Listed here are 13 crystals of space group P4/mbm with their mean nearest-neighbour distance, elastic constant C11 and Young's modulus. These are calculated values, obtained with PET-OMAD-S in UPET 0.3.1, not measurements.

```
crystal	mean nearest-neighbour distance (Å)	C11 (GPa)	Young's modulus (GPa)
Li2Cd5	2.913	75.3	33.0
LiLa2Rh2	2.890	79.3	50.5
Li2Ga5	2.683	80.7	52.0
Li2Ge5	2.718	89.8	74.7
Zr2TaGe2	2.637	246.3	191.9
ReWO6	1.881	274.4	295.3
CrWO6	1.836	274.4	245.2
Ta3Ga2	2.549	305.1	259.2
LaB2C2	1.791	399.8	262.1
Nb3C2	2.291	448.4	336.1
Ta3B2	2.231	472.9	403.7
YB2C2	1.747	519.9	321.4
ScB2C2	1.707	558.9	292.9
```

As a rule, crystals with a higher elastic constant C11 have a smaller mean nearest-neighbour distance, though the tendency is not strict. Nb3C2 and CrWO6 show an exception. The elastic constant C11 is higher for Nb3C2 (448.4 GPa, against 274.4 GPa for CrWO6), yet the mean nearest-neighbour distance of Nb3C2 is larger: 2.291 Å against 1.836 Å. The mean nearest-neighbour distance rises at every step along ScB2C2 1.707 Å, YB2C2 1.747 Å, LaB2C2 1.791 Å. In this series one element is replaced by the next one down its group, and nothing else changes.